**Results for crystals that contain cadmium: minimum direct gaps**

For 9 crystals that contain cadmium, the minimum direct gaps were calculated with LDA, using GPAW, and are collected in the table below. The crystal structures were relaxed beforehand with PBE. Note on the mass column: these values follow from the formulas and are not calculated results.

| crystal | mean atomic mass (u) | minimum direct gap (eV) |
|---|---|---|
| Cd2SnO4 (Pbam) | 58 | 0.3 |
| Cd2SeS (R3m) | 84 | 0.3 |
| In2CdO4 (spinel) | 58 | 0.8 |
| CaCdF4 (R-3m) | 38 | 4.3 |
| ZnCdF4 (I4_1/amd) | 42 | 2.6 |
| MgCd2MoO6 (I4/m) | 44 | 1.7 |
| Cd2SiGeO6 (R3) | 42 | 1.8 |
| Cd3HgS4 (P3m1) | 83 | 0.3 |
| ZnCdGe2O6 (R3) | 42 | 1.7 |

On the whole, the minimum direct gap and the mean atomic mass move in opposite directions: where the minimum direct gap is larger, the mean atomic mass is mostly lower.